# Summary: lattice parameter a and minimum direct gap of crystals of space group I4/mmm that contain fluorine

I calculated the lattice parameter a and minimum direct gap of 7 crystals of space group I4/mmm that contain fluorine with PBE, using the unnamed code, and the values are collected below. Unlike the other columns, the mean atomic mass follows directly from the formula.

| crystal | a (Å) | mean atomic mass (u) | minimum direct gap (eV) |
|---|---|---|---|
| Na4LiF5 | 3.27 | 19.4 | 6.1 |
| MgPb2F6 | 3.95 | 61.4 | 4.8 |
| SrCa2F6 | 3.97 | 31.3 | 7.1 |
| ZnPb2F6 | 4.03 | 66.0 | 4.0 |
| Cs2RbF3 | 4.25 | 68.0 | 5.4 |
| CdPb2F6 | 4.55 | 71.2 | 4.1 |
| SrPb2F6 | 4.75 | 68.4 | 4.5 |

The largest minimum direct gap I found is that of SrCa2F6 (7.1 eV). The smallest minimum direct gap is that of ZnPb2F6 (4.0 eV). Broadly, the minimum direct gap falls as the mean atomic mass rises across the table, though not in every case.

One exception is SrPb2F6: its mean atomic mass is higher than that of ZnPb2F6 (68.4 u against 66.0 u), yet its minimum direct gap is larger (4.5 eV against 4.0 eV). The mean minimum direct gap is 4.3 eV for the 4 crystals that contain lead and 6.2 eV for the remaining ones.